For 14 crystals of space group Pm-3m we calculated the net spin moment per atom, density and mean nearest-neighbour distance with PBE in VASP, and the table collects the results. The column with the mean atomic mass needs no calculation at all. You can read it off the formula.

| crystal | mean atomic mass (u) | net moment per atom (μB) | density (g/cm³) | mean nearest-neighbour distance (Å) |
|---|---|---|---|---|
| MnIn4Ni8Re3 | 96.4 | 0.442 | 11.32 | 2.6031 |
| Gd3InN | 120.1 | 4.281 | 8.55 | 2.6450 |
| Fe3PdN | 57.6 | 1.644 | 8.33 | 2.0889 |
| Fe9Co7 | 57.2 | 2.296 | 8.26 | 2.4623 |
| Fe14CoPd | 59.2 | 2.338 | 8.25 | 2.4634 |
| ZnCo3N | 51.2 | 0.584 | 8.11 | 2.0267 |
| Gd3InC | 119.7 | 4.242 | 8.05 | 2.6960 |
| Sm3InN | 116.0 | 3.442 | 7.67 | 2.7115 |
| GaFe3N | 50.3 | 1.055 | 7.65 | 2.0534 |
| TiIn3N4 | 56.0 | 0.111 | 7.50 | 2.3150 |
| CoNi3Cu8 | 61.9 | 0.137 | 7.40 | 2.3813 |
| Fe4N | 47.5 | 1.989 | 7.23 | 2.0533 |
| Ce3GaBr3 | 104.3 | 0.477 | 5.54 | 3.0131 |
| La3MnBr3 | 101.6 | 0.172 | 5.23 | 3.0446 |

In general, a larger mean nearest-neighbour distance comes with a higher mean atomic mass in this table, with some exceptions. Not every pair fits. For La3MnBr3 the mean nearest-neighbour distance is 3.0446 Å and for Gd3InN it is 2.6450 Å, so La3MnBr3 is ahead there. Its mean atomic mass, however, is lower: 101.6 u for La3MnBr3, 120.1 u for Gd3InN.